The band gaps given here for 6 crystals of space group P4/n that contain oxygen were obtained by calculation, with PBEsol as the method and VASP 6.6.1 as the code. Unlike the other columns, the mean atomic mass comes from the formula of each crystal rather than from the calculations.

```
crystal  mean atomic mass (u)  band gap (eV)
MoSO6                   28.00          1.327
Y2ReO5                  55.50          0.790
La2ReO5                 68.00          0.778
Sc2ReO5                 44.51          0.650
MoPO5                   29.56          0.551
VMoO5                   32.41          0.000
```

The largest band gap in this set belongs to MoSO6 (1.327 eV), and the smallest band gap belongs to VMoO5 (0.000 eV). In this table, band gap and mean atomic mass show no clear relation to each other.

Calculations with PBEsol usually give band gaps that are smaller than the measured ones.